# Values of formation energy and density of states near the Fermi level in crystals that contain ruthenium

The table below lists the formation energy and density of states near the Fermi level of 11 crystals that contain ruthenium, all calculated with PBE in CP2K 2026.2.

```
crystal,structure,formation energy (eV/atom),DOS within 0.2 eV of the Fermi level (states/eV per atom)
Ca2HfRuO6,C2/m,-2.591,0.320
Zr2RuN3,P-3m1,-1.097,0.348
TiTaRu2,Pmma,-0.545,0.679
Ti2RuRe,Heusler,-0.541,0.740
Ti3Ta2CuRu4,P4mm,-0.480,0.469
ScPdRu,Imma,-0.469,0.765
TiTaNb3Ru5,Pm,-0.372,0.537
Nb3Ru2C2N3,Amm2,-0.319,0.427
TiTaCuRu,F-43m,-0.192,0.762
Pt4Ru,I4/mmm,-0.012,1.236
Ru3Sb,Pmmn,0.268,1.048
```

Of the crystals in the table, Pt4Ru has the highest density of states near the Fermi level (1.236 states/eV per atom) and Ca2HfRuO6 the lowest density of states near the Fermi level (0.320 states/eV per atom). The formation energy and the density of states near the Fermi level mostly move together in this table, with a higher formation energy usually meaning a higher density of states near the Fermi level. The tendency does not hold for Nb3Ru2C2N3 and Ti2RuRe. Although Nb3Ru2C2N3 has a higher formation energy (-0.319 eV/atom against -0.541 eV/atom), its density of states near the Fermi level (0.427 states/eV per atom) is lower than that of Ti2RuRe (0.740 states/eV per atom). Likewise, Ti3Ta2CuRu4 has a higher formation energy than TiTaRu2 (-0.480 eV/atom and -0.545 eV/atom), but the density of states near the Fermi level of Ti3Ta2CuRu4 is lower than that of TiTaRu2, with 0.469 states/eV per atom against 0.679 states/eV per atom.